Density of states near the Fermi level and Fermi velocity for a set of crystals of space group Cmmm

This table holds calculated values of the density of states near the Fermi level and Fermi velocity for 12 crystals of space group Cmmm, obtained with SCAN in VASP. The crystal structures come from an earlier relaxation with PBEsol. The formula fixes the mean atomic mass, so this column does not depend on the calculations.

| crystal | DOS within 0.2 eV of the Fermi level (states/eV per atom) | mean Fermi velocity (×10⁵ m/s) | mean atomic mass (u) |
|---|---|---|---|
| NbRu | 1.134 | 4.748 | 97 |
| TiCo2Mo | 0.954 | 3.629 | 65 |
| TaCo2Mo | 0.825 | 4.404 | 99 |
| AlCo2Mo | 0.654 | 3.117 | 60 |
| VSi | 0.652 | 4.766 | 40 |
| AgW | 0.626 | 6.112 | 146 |
| TiVGe2 | 0.614 | 3.534 | 61 |
| TiTaGe2 | 0.467 | 4.839 | 94 |
| VW3 | 0.448 | 6.347 | 151 |
| TiNbGe2 | 0.446 | 4.678 | 72 |
| HfSi | 0.381 | 5.566 | 103 |
| Ti2GeO | 0.311 | 3.850 | 46 |

The Fermi velocity ranges from 3.117 ×10⁵ m/s for AlCo2Mo to 6.347 ×10⁵ m/s for VW3. The Fermi velocity and the mean atomic mass largely go together: a higher Fermi velocity usually comes with a higher mean atomic mass. The tendency does not hold for VSi and TiCo2Mo. With 4.766 ×10⁵ m/s against 3.629 ×10⁵ m/s, VSi has the higher Fermi velocity, yet its mean atomic mass is lower: 40 u against 65 u. NbRu and VSi have nearly the same Fermi velocity, 4.748 ×10⁵ m/s and 4.766 ×10⁵ m/s, but their mean atomic mass differs clearly: 97 u against 40 u.